The volume per atom, band gap and density of 6 crystals that contain niobium follow. They were calculated with SIESTA, using vdW-DF2. Unlike the other columns, the mean atomic mass follows from the formula.

```
crystal            volume per atom (Å³)  band gap (eV)  density (g/cm³)  mean atomic mass (u)
BaSrHfNbO6 (Pmmm)                  14.9          0.000              6.6                  59.2
TaNbO5 (Pmc2_1)                    17.6          2.549              4.8                  50.6
Li2TaNbO6 (R3)                     11.3          3.295              5.6                  38.4
NbVO4 (Cmmm)                       11.8          0.000              4.9                  34.6
NaNbO3 (R3c)                       12.8          2.727              4.2                  32.8
LiNbO3 (R3c)                       11.4          3.218              4.3                  29.6
```

Of all entries, BaSrHfNbO6 has the highest density: 6.6 g/cm³. At the other end is NaNbO3, with 4.2 g/cm³. There is a positive tendency. Where the mean atomic mass is higher, the density is mostly higher too.

Not every pair fits. For TaNbO5 the mean atomic mass is 50.6 u and the density is 4.8 g/cm³. For Li2TaNbO6 they are 38.4 u and 5.6 g/cm³. The density of TaNbO5 is lower, although its mean atomic mass is higher. The atoms of TaNbO5 are heavier on average, yet TaNbO5 is less dense than Li2TaNbO6. The reason is volume. The volume per atom is 17.6 Å³ for TaNbO5 and 11.3 Å³ for Li2TaNbO6. Density is mean atomic mass over volume per atom, so the larger volume decides it.